This page collects calculated band gap, mean nearest-neighbour distance and effective hole mass for 10 crystals of space group C2. The calculations used rev-vdW-DF2 in VASP 6.6.1.

```
crystal      band gap (eV)  mean nearest-neighbour distance (Å)  hole mass (mₑ)
SeS2                 1.334                               2.1502            0.45
TiMnIr2Br12          0.430                               2.5043            1.50
MnSnP2S6             0.888                               2.1905            0.96
CoIrCl6              0.761                               2.2691            1.94
PtSnP2Se6            0.573                               2.3063            1.97
Pt2SnSe4S2           0.501                               2.4846            0.45
MgSnP2S6             1.603                               2.1942            0.95
MnGeP2Se6            0.424                               2.3371            0.66
V2Sn3O8              1.950                               1.8397            1.14
CrAgP2Se6            0.526                               2.3269            0.65
```

The largest band gap in the table belongs to V2Sn3O8, at 1.950 eV. The smallest belongs to MnGeP2Se6, at 0.424 eV. Where the band gap is larger, the mean nearest-neighbour distance is usually smaller. TiMnIr2Br12 breaks the pattern when set beside MnGeP2Se6. Its band gap is larger (0.430 eV against 0.424 eV). Its mean nearest-neighbour distance, however, is larger (2.5043 Å against 2.3371 Å).

Calculations of this kind do not show whether all of these crystals can be made. Some of them exist only on paper.